Each row gives formation energy, maximum zone-centre phonon frequency without LO shift, volume per atom and shear modulus for one of 16 crystals of space group C222. The values come from MACE-MPA-0 calculations in MACE 0.3.16.

| crystal | formation energy (eV/atom) | max. phonon at Γ, no LO shift (cm⁻¹) | volume per atom (Å³) | shear modulus (GPa) |
|---|---|---|---|---|
| AgAuBi8 | 0.04 | 99 | 30.464 | 6 |
| Hf2CoPd3Si4 | -0.72 | 492 | 15.048 | 64 |
| Si3Sn9O16 | -1.85 | 648 | 14.907 | 24 |
| Ti2VSi4Ge2 | -0.46 | 369 | 14.213 | 112 |
| Ti2NbSi4Ge2 | -0.49 | 358 | 14.782 | 116 |
| AlGa5As6 | -0.37 | 333 | 23.595 | 34 |
| AuPdBi4Sb4 | -0.03 | 113 | 28.208 | 9 |
| NiPdSn8 | -0.18 | 160 | 23.950 | 18 |
| In4AuPdSb4 | -0.12 | 124 | 25.861 | 10 |
| Ta2VSi6 | -0.47 | 409 | 13.969 | 157 |
| NbW2Si6 | -0.39 | 425 | 13.760 | 172 |
| ZrHf2NbO8 | -3.37 | 637 | 14.196 | 43 |
| Ti2TaSi4Ge2 | -0.45 | 362 | 14.716 | 119 |
| Ti2WGe6 | -0.27 | 289 | 15.777 | 99 |
| Al8CuAg3 | 0.01 | 277 | 17.176 | 20 |
| HfNb2O6 | -2.69 | 659 | 24.523 | 10 |

The highest shear modulus is found for NbW2Si6, with 172 GPa. The lowest is found for AgAuBi8, with 6 GPa. Crystals with a higher shear modulus mostly have a smaller volume per atom.

The tendency does not hold for Ti2NbSi4Ge2 and ZrHf2NbO8. Here Ti2NbSi4Ge2 has the higher shear modulus, 116 GPa against 43 GPa, but a larger volume per atom, 14.782 Å³ against 14.196 Å³. Another case is Ti2WGe6 compared with Si3Sn9O16. Ti2WGe6 has the higher shear modulus of the two, 99 GPa, while Si3Sn9O16 has 24 GPa. However, the volume per atom of Ti2WGe6 is 15.777 Å³, which is larger than the value for Si3Sn9O16, 14.907 Å³. Of the crystals listed, 7 contain silicon. Their mean shear modulus is 109 GPa, against 28 GPa for the others. Consider Ti2VSi4Ge2 112 GPa, Ti2NbSi4Ge2 116 GPa, Ti2TaSi4Ge2 119 GPa. Only one element differs, moving down a group, and the shear modulus rises throughout.